## Crystals with the Heusler structure: calculated formation energy, lattice parameter a and density

Calculated values only: formation energy, lattice parameter a and density of 11 crystals with the Heusler structure, obtained with UPET 0.3.1 at the PET-OMAD-S level. Mean atomic mass follows from the chemical formula alone and is given for comparison.

```
crystal,formation energy (eV/atom),mean atomic mass (u),a (Å),density (g/cm³)
HfZnAu2,-0.468,159.45,6.4915,15.486
TiZnPt2,-0.734,125.85,6.1699,14.236
LiTiIr2,-0.636,109.81,5.9555,13.812
Zn2CuAu,-0.164,97.82,6.0599,11.678
TiZnPd2,-0.602,81.52,6.1367,9.372
TiNbMo2,-0.084,83.17,6.3233,8.740
LiSc2Pt,-0.767,72.98,6.5130,7.019
MgZnCd2,0.004,78.63,6.7197,6.885
Li2TlSb,-0.431,85.00,6.9465,6.738
Ba2AgSb,-0.674,126.07,8.1921,6.093
NaLi2Sb,-0.594,39.66,6.7677,3.399
```

Of all entries, Ba2AgSb has the largest lattice parameter a (8.1921 Å) and LiTiIr2 the smallest (5.9555 Å). A larger lattice parameter a tends to come with a lower density in this set.

Compare HfZnAu2 with Zn2CuAu. The lattice parameter a of HfZnAu2 is 6.4915 Å, that of Zn2CuAu 6.0599 Å, and yet the density of HfZnAu2 (15.486 g/cm³) is higher than that of Zn2CuAu (11.678 g/cm³). For TiZnPt2 the lattice parameter a is 6.1699 Å and for TiZnPd2 it is 6.1367 Å, nearly equal. The density, however, is 14.236 g/cm³ for TiZnPt2 and 9.372 g/cm³ for TiZnPd2.